Films with (111) faces: mean nearest-neighbour distance, net spin moment per atom, density of states near the Fermi level and work function

Calculations with PBEsol in GPAW 26.7.0 provide the mean nearest-neighbour distance, net spin moment per atom, density of states near the Fermi level and work function of the 7 films with (111) faces shown in the table below.

```
crystal,crystal structure,film,mean nearest-neighbour distance (Å),net moment per atom (μB),DOS within 0.2 eV of the Fermi level (states/eV per atom),work function (eV)
AlNi3(111),Cu3Au type,8.1 Å,2.45,0.2,1.0,4.9
Fe2Mo7(111),–,"8 Å, Fe at the surface",2.50,0.5,0.7,4.4
CoCu2(111),fluorite,9.4 Å,2.32,0.6,1.6,5.0
Fe2Ni3(111),–,"10 Å, Fe at the surface",2.45,1.4,1.3,5.3
Co(111),fcc,18.0 Å,2.43,1.6,1.1,5.2
GaFe3(111),Cu3Au type,8.3 Å,2.49,1.7,1.0,4.9
Fe(111),bcc,4.0 Å,2.30,2.6,1.2,4.0
```

The table shows a broad inverse tendency: where the density of states near the Fermi level is higher, the mean nearest-neighbour distance is usually smaller. One departure concerns Fe2Ni3(111) and Co(111). With a density of states near the Fermi level of 1.3 states/eV per atom, Fe2Ni3(111) exceeds Co(111) (1.1 states/eV per atom), while its mean nearest-neighbour distance, at 2.45 Å, is larger than that of Co(111), at 2.43 Å. Of the crystals listed, Fe2Mo7(111) has the largest mean nearest-neighbour distance, at 2.50 Å, and Fe(111) the smallest mean nearest-neighbour distance, at 2.30 Å.